This table covers 14 crystals that contain indium. Their maximum zone-centre phonon frequency without LO shift, minimum optical phonon frequency and density were obtained from calculations with MACE-MPA-0 in MACE 0.3.16.

```
crystal,structure,"max. phonon at Γ, no LO shift (cm⁻¹)",min. optical phonon at Γ (cm⁻¹),density (g/cm³)
Al2GaInP4,P3m1,435.58,56,3.38
InTl2AuCl6,P-3m1,247.31,-73,4.85
InBO3,Pmmn,1481.51,57,4.98
In3As2P,P3m1,300.09,41,5.08
Al3In3As2N4,P3m1,693.26,45,5.08
In2Se2S,P-6m2,332.99,-122,5.14
InAgGeSe4,I-4,233.09,45,5.25
AlInBiP,P3m1,346.81,49,5.60
AlIn2AsN2,Imm2,649.57,95,5.67
Y3InN,Pm-3m,300.42,108,5.80
LiLaIn6,P4/mmm,218.09,49,6.79
Ga3InBi4,Cm,164.62,30,7.05
InNi2Ge,Heusler,166.68,78,8.72
InAgBi2,P-6m2,125.58,33,9.01
```

Of all entries, the highest maximum zone-centre phonon frequency without LO shift belongs to InBO3 (1481.51 cm⁻¹) and the lowest maximum zone-centre phonon frequency without LO shift to InAgBi2 (125.58 cm⁻¹). A higher density tends to go with a lower maximum zone-centre phonon frequency without LO shift, although not in every case. One departure from the trend concerns AlIn2AsN2 and InTl2AuCl6. The density is 5.67 g/cm³ for AlIn2AsN2 and 4.85 g/cm³ for InTl2AuCl6, while the maximum zone-centre phonon frequency without LO shift is 649.57 cm⁻¹ and 247.31 cm⁻¹ respectively, so the maximum zone-centre phonon frequency without LO shift of AlIn2AsN2 is higher.

Following common practice, the table gives imaginary phonon frequencies as negative numbers. A structure with such a frequency is not stable in the form shown.